Calculations with MACE-MPA-0, carried out in MACE, provided the minimum optical phonon frequency, elastic constant C13 and bulk modulus of the 11 crystals that contain titanium given in the table.

```
crystal,structure,min. optical phonon at Γ (cm⁻¹),C13 (GPa),bulk modulus (GPa)
CaTiAl2O6,P4/mmm,-321.1,98.90,187
Sr2HfTiO6,P4/mmm,-209.3,89.70,168
TiNb2GeC4,P3m1,71.8,150.16,154
TiO2,P3_221,74.8,23.48,34
HfTiWC2,R3m,80.4,145.81,230
HfTiNbN3,I4mm,92.5,162.07,269
ZrTi3CrN5,I4mm,99.1,126.71,243
TiTaCo,P3m1,124.4,117.66,150
MgTi6AlC2,P4/mmm,135.0,78.51,132
TiCo2Ir,P4/mmm,144.9,166.31,208
TiAlNiRu,P4mm,150.5,125.25,183
```

- The highest bulk modulus in the table is found for HfTiNbN3, at 269 GPa, and the lowest for TiO2, at 34 GPa.
- Where the elastic constant C13 is higher, the bulk modulus is mostly higher too.
- This trend is not followed by TiNb2GeC4 and CaTiAl2O6. For TiNb2GeC4, the elastic constant C13 is 150.16 GPa and the bulk modulus is 154 GPa, while for CaTiAl2O6 they are 98.90 GPa and 187 GPa. Thus the elastic constant C13 of TiNb2GeC4 is higher, but its bulk modulus is lower.
- The tendency is also not followed by TiTaCo and Sr2HfTiO6. A higher elastic constant C13 is computed for TiTaCo (117.66 GPa) than for Sr2HfTiO6 (89.70 GPa), whereas the bulk modulus of TiTaCo, 150 GPa, is lower than that of Sr2HfTiO6, 168 GPa.
- The mean bulk modulus amounts to 130 GPa for the 3 crystals that contain oxygen and to 196 GPa for all other crystals in the table.

Negative entries in the phonon frequency table correspond to imaginary frequencies. A structure with such frequencies is not stable in this form.